Calculated defect formation energy and gap between filled and empty levels of oxygen interstitials

For 8 oxygen interstitials we calculated the defect formation energy and gap between filled and empty levels with r2SCAN, using VASP 6.6.1, and collected the results in the table below.

| crystal | crystal structure | defect | defect formation energy (eV) | gap between filled and empty levels (eV) |
|---|---|---|---|---|
| In2O3 | Pbca | O interstitial, cell of 41 atoms | 1.793 | 1.28 |
| SrWO4 | I4_1/a | O interstitial, cell of 25 atoms | 1.369 | 4.30 |
| Zn2Cd2HgS5 | R3m | O interstitial, cell of 31 atoms | -0.056 | 0.92 |
| K2PtC2 | P-3m1 | O interstitial, cell of 31 atoms | -0.620 | 0.64 |
| Mg2SeS | R3m | O interstitial, cell of 33 atoms | -0.725 | 2.77 |
| Be4CdSe2S3 | R3m | O interstitial, cell of 31 atoms | -0.962 | 1.97 |
| Ga6AsP5 | P3m1 | O interstitial, cell of 37 atoms | -1.258 | 1.14 |
| Ga2InP3 | I-4m2 | O interstitial, cell of 31 atoms | -1.458 | 1.51 |

Sorting by gap between filled and empty levels does not put the crystals in any recognisable order of defect formation energy. Of the crystals listed, the O interstitial in SrWO4 has the largest gap between filled and empty levels (4.30 eV) and the O interstitial in K2PtC2 the smallest (0.64 eV).

Only neutral defects are included, and the energies assume atoms are exchanged with the pure elements.